This table holds calculated minimum direct gaps for 8 crystals of the NiAs type. The method is HSE06, and the program is VASP. Structures were relaxed beforehand with PBEsol. The column of mean atomic mass follows directly from each formula.

| crystal | minimum direct gap (eV) | mean atomic mass (u) |
|---|---|---|
| BN | 6.60 | 12 |
| MgS | 4.74 | 28 |
| ScN | 1.07 | 29 |
| GaN | 3.02 | 42 |
| BeSe | 3.34 | 44 |
| ZnS | 3.12 | 49 |
| CdS | 1.79 | 72 |
| PbS | 0.21 | 120 |

Crystals with a larger minimum direct gap mostly have a lower mean atomic mass. Against this tendency, the minimum direct gap of ZnS exceeds that of ScN (3.12 eV against 1.07 eV), while its mean atomic mass is higher: 49 u against 29 u. Of all entries, BN has the largest minimum direct gap (6.60 eV) and PbS the smallest (0.21 eV).